Crystals with the cubic perovskite structure and their computed density and mean nearest-neighbour distance

Here we have 16 crystals with the cubic perovskite structure. Their density and mean nearest-neighbour distance were computed with PBE, using GPAW 26.7.0. The mean atomic mass simply comes from the formula and is not an output of the calculations.

\begin{tabular}{lrrr}
\hline
crystal & mean atomic mass (u) & density (g/cm³) & mean nearest-neighbour distance (Å) \\
\hline
CsSnBr3 & 98.27 & 4.009 & 3.1847 \\
RbSnBr3 & 88.78 & 3.627 & 3.1832 \\
CsTlCl3 & 88.73 & 4.232 & 3.0229 \\
RbSnF3 & 52.23 & 4.094 & 2.5618 \\
CsCaF3 & 46.00 & 3.970 & 2.4807 \\
RbFeF3 & 39.66 & 4.409 & 2.2801 \\
RbCuF3 & 41.20 & 4.830 & 2.2401 \\
SrTaO3 & 63.31 & 7.817 & 2.2017 \\
BaTiO3 & 46.64 & 5.919 & 2.1816 \\
MgSnO3 & 38.20 & 4.900 & 2.1739 \\
NaHgH3 & 45.32 & 5.888 & 2.1646 \\
SrTiO3 & 36.70 & 4.972 & 2.1345 \\
KCrH3 & 18.82 & 2.634 & 2.1117 \\
CaTiO3 & 27.19 & 3.841 & 2.1051 \\
ZnInH3 & 36.64 & 5.282 & 2.0910 \\
AlInO3 & 37.96 & 6.103 & 2.0162 \\
\hline
\end{tabular}

The mean nearest-neighbour distance runs from 2.0162 Å for AlInO3 up to 3.1847 Å for CsSnBr3. As a rule, crystals with a higher mean atomic mass here also have a larger mean nearest-neighbour distance, though not every pair follows it. Look at SrTaO3 and CsCaF3 to see that the rule is not strict: SrTaO3 has a higher mean atomic mass (63.31 u against 46.00 u), but a smaller mean nearest-neighbour distance (2.2017 Å against 2.4807 Å). Here the mean nearest-neighbour distance increases step by step as one element moves down its group: CaTiO3 2.1051 Å, SrTiO3 2.1345 Å, BaTiO3 2.1816 Å.